### Change in volume per atom and distance to the site's neighbours of point defects in crystals that contain chlorine

We calculated the change in volume per atom and distance to the site's neighbours of 12 point defects in crystals that contain chlorine with rVV10 in the unnamed plane-wave code, and the results are listed below.

```
crystal      crystal structure                                                              defect  change in volume (%)  mean distance to neighbours (Å)
InCl                      Cmcm                                                            12.5% Cd                  -3.0                           3.0053
Hg3Bi2S2Cl8               C2/m                                                            16.7% Pb                  -0.1                           2.8865
MgCl2                CdI2 type  Se-doped, +1% biaxial strain in the (0001) plane, cell of 54 atoms                  -0.1                           2.6268
PaCl5                     C2/c                                                            16.7% Hf                  -1.9                           2.5580
Ru2Br3Cl3                 Amm2                                          Pt-doped, cell of 32 atoms                   1.3                           2.4899
CoCl2                     C2/m                                          Cu-doped, cell of 36 atoms                   0.0                           2.4824
VClO                      Pmmn                     25% Se, +1.5% biaxial strain in the (001) plane                   1.9                           2.3634
CrCl3                      R-3                                          Co-doped, cell of 32 atoms                  -1.0                           2.2860
MoCl3                     C2/m                                           S-doped, cell of 32 atoms                  -0.2                           2.2737
BeCl2                     Ibam                                          Br-doped, cell of 30 atoms                   1.4                           2.2033
FeClO                     P2/c                                           S-doped, cell of 36 atoms                  -1.1                           2.1570
MnCl2                     R-3m                                           O-doped, cell of 36 atoms                  -1.8                           1.9713
```

Looking down the change in volume per atom column, the largest value belongs to VClO with 25% Se (1.9 %) and the smallest to InCl with 12.5% Cd (-3.0 %). Sorting by distance to the site's neighbours leaves the change in volume per atom scattered without a clear pattern.